Computed maximum lasting d-shell moment, quasiparticle mass enhancement, maximum instantaneous d-shell moment and Sommerfeld coefficient across crystals that contain cobalt

For 15 crystals that contain cobalt, we calculated the maximum lasting d-shell moment, quasiparticle mass enhancement, maximum instantaneous d-shell moment and Sommerfeld coefficient using PBEsol+DMFT as implemented in w2dynamics 1.1.5 on the bands of Quantum ESPRESSO 7.5, and the results are collected here. Before the calculations, the structures were relaxed using r2SCAN. The DMFT results are for the paramagnetic state at 600 K.

| crystal | structure | max. lasting moment of a d shell (μB) | mass enhancement | max. instantaneous moment of a d shell (μB) | Sommerfeld coefficient γ (mJ/(K²·mol of atoms)) |
|---|---|---|---|---|---|
| CoSiGe | half-Heusler | 0.033 | 1.1 | 1.300 | 1.2 |
| CoTe2 | CdI2 type | 0.074 | 1.2 | 1.327 | 1.3 |
| CoGe2 | fluorite | 0.071 | 1.2 | 1.332 | 1.2 |
| Co3PdSi3Ge | R3 | 0.096 | 1.2 | 1.336 | 1.3 |
| CoSi | Pnma | 0.187 | 1.4 | 1.337 | 2.3 |
| Co2SiGe | P2_1 | 0.100 | 1.3 | 1.337 | 0.6 |
| Ga2Co3Sn2 | Immm | 0.290 | 1.5 | 1.373 | 3.1 |
| Ga2CoIr | P4/mmm | 0.335 | 1.6 | 1.410 | 2.2 |
| In4CoPd | P4/mmm | 0.395 | 1.4 | 1.427 | 1.9 |
| Co5W | Amm2 | 0.625 | 1.9 | 1.597 | 8.3 |
| TiCoSiGe | Pmn2_1 | 0.111 | 1.2 | 1.639 | 1.5 |
| NbCo2Ag | Heusler | 0.217 | 1.5 | 1.750 | 1.5 |
| V3GaCo4 | I4/mmm | 0.675 | 2.0 | 1.938 | 10.2 |
| Fe7Co | Fm-3m | 1.644 | 3.8 | 2.342 | 20.1 |
| V2Co4Si3Ge | Amm2 | 1.379 | 2.2 | 2.348 | 4.5 |

- In this set, the maximum instantaneous d-shell moment spans 1.300 μB (CoSiGe) to 2.348 μB (V2Co4Si3Ge).
- The maximum lasting d-shell moment and the maximum instantaneous d-shell moment broadly rise together: where the maximum lasting d-shell moment is larger, the maximum instantaneous d-shell moment is mostly larger.
- Ga2Co3Sn2 and TiCoSiGe go against this trend: Ga2Co3Sn2 has the larger maximum lasting d-shell moment of the two (0.290 μB against 0.111 μB), yet its maximum instantaneous d-shell moment is smaller (1.373 μB against 1.639 μB).